Listed below are 12 single layers together with their mean nearest-neighbour distance and band gap. These values were obtained from calculations with revPBE performed in SIESTA.

```
crystal	mean nearest-neighbour distance (Å)	band gap (eV)
WMoS2O2	2.1651	1.127
TaNbW2S8	2.4501	0.000
VBrO	2.1693	0.000
Ge2AsP	2.4379	1.591
ZrVSe4	2.6146	0.000
WMoSO3	2.1041	1.077
CuO	1.9786	0.000
TaO2	2.0931	0.000
MoS2	2.4303	1.534
HfSnTe2Se2	2.7913	0.000
Ge6As5P	2.4971	1.509
AlB3N4	1.5118	4.394
```

Ordering the crystals by band gap did not bring their mean nearest-neighbour distance into any evident pattern. The mean nearest-neighbour distance was largest for HfSnTe2Se2, at 2.7913 Å, and smallest for AlB3N4, at 1.5118 Å.